## Crystals of two elements: minimum direct gap and refractive index

The minimum direct gap and refractive index given here for 10 crystals of two elements are calculated values (LDA, Quantum ESPRESSO 7.5). The calculations used crystal structures that had been relaxed with PBE+D3(BJ).

| crystal | minimum direct gap (eV) | long-wavelength refractive index |
|---|---|---|
| WSe2 (P6_3/mmc) | 1.5 | 3.64 |
| CdI2 (R-3m) | 1.9 | 2.36 |
| AlCl3 (C2/m) | 4.9 | 1.79 |
| CdBr2 (R-3m) | 2.6 | 2.09 |
| AuBr (P4_2/ncm) | 1.4 | 2.58 |
| MoSe2 (P6_3/mmc) | 1.5 | 3.81 |
| MoS2 (P6_3/mmc) | 1.7 | 3.60 |
| AuI (P4_2/ncm) | 1.5 | 2.83 |
| CdCl2 (R-3m) | 3.3 | 1.90 |
| ZnCl2 (R-3m) | 4.0 | 1.92 |

AlCl3 has the largest minimum direct gap of all entries, 4.9 eV, while AuBr has the smallest minimum direct gap, 1.4 eV. For most pairs of crystals in the table, the one with the higher refractive index has the smaller minimum direct gap. An exception is WSe2: its refractive index is higher than that of AuBr (3.64 against 2.58), yet its minimum direct gap is larger (1.5 eV against 1.4 eV). For CdCl2 3.3 eV, CdBr2 2.6 eV, CdI2 1.9 eV, the minimum direct gap becomes smaller with each step down the group of the exchanged element. Grouping the table by whether the crystals contain chlorine gives a mean minimum direct gap of 4.1 eV for those 3 crystals and 1.7 eV for the others.